# Crystals of space group P3m1: effective hole mass and mean nearest-neighbour distance

The table below gives the effective hole mass and mean nearest-neighbour distance of 8 crystals of space group P3m1, calculated with AM05 in SIESTA 5.4.2. The mean atomic mass comes from the formula of each crystal rather than from the calculations.

```
crystal,hole mass (mₑ),mean nearest-neighbour distance (Å),mean atomic mass (u)
MgZn3Te2Se2,0.33,2.558,79
GaBN2,0.70,1.659,27
AlBN2,0.83,1.648,16
InBN2,0.37,1.714,38
NaBiTeSe,0.33,2.907,110
SiGe2SnO8,2.40,1.703,35
Ga3AlN4,0.52,1.931,37
Zn2CdS3,0.41,2.372,57
```

As a rule, the effective hole mass is smaller where the mean atomic mass is higher, though the trend is not strict. The trend does not hold for SiGe2SnO8 and GaBN2. Although SiGe2SnO8 has a higher mean atomic mass (35 u versus 27 u), its effective hole mass is larger, at 2.40 mₑ compared with 0.70 mₑ. Along the group series AlBN2 0.83 mₑ, GaBN2 0.70 mₑ, InBN2 0.37 mₑ, the effective hole mass decreases without a break.